The following table gathers the change in volume per atom and distance to the site's neighbours of 17 point defects in crystals that contain silicon. All values come from calculations with SevenNet-l3i5, carried out in SevenNet 0.13.0.

| crystal | crystal structure | defect | change in volume (%) | mean distance to neighbours (Å) |
|---|---|---|---|---|
| Si3GeO8 | Cmmm | 6.25% N | 1.469 | 1.76 |
| Si3N4 | I-43d | 6.25% C | 1.222 | 1.80 |
| Mg2SiO4 | spinel | Al-doped, cell of 28 atoms | 1.988 | 1.81 |
| TiSiO4 | F-43m | Ga-doped, cell of 24 atoms | −0.391 | 1.81 |
| Si8GeC7 | Pm | 3.12% P | −0.513 | 1.87 |
| Si5SnC6 | P3m1 | Al-doped, cell of 48 atoms | −1.576 | 1.99 |
| Si2Ge3Sn | I-4m2 | C-doped, +1% biaxial strain in the (001) plane, cell of 30 atoms | −2.701 | 2.14 |
| Co2NiSi6 | P-3m1 | 16.7% As | 3.204 | 2.37 |
| ZnAg2SiS4 | Pc | Sb-doped, cell of 32 atoms | 2.802 | 2.44 |
| Si3Ge5 | Cm | Al-doped, cell of 32 atoms | 0.403 | 2.47 |
| SiGe | P2_1/m | As-doped, −1.2% biaxial strain in the (001) plane, cell of 32 atoms | 0.126 | 2.51 |
| TiCoSi | P-62m | As-doped, cell of 27 atoms | 0.648 | 2.53 |
| Si5Ge | P2/m | Sb-doped, cell of 24 atoms | 1.665 | 2.57 |
| NiRuSi | Pm | Mn-doped, cell of 24 atoms | 0.570 | 2.64 |
| PtIrSi2 | Pmn2_1 | Ge-doped, cell of 32 atoms | 0.533 | 2.65 |
| TiTaSi4 | Amm2 | Sb-doped, cell of 30 atoms | 2.441 | 2.80 |
| Li2Si | R-3m | 6.25% Ag | 0.458 | 2.99 |

In this table, the distance to the site's neighbours and the change in volume per atom show no clear relation to each other.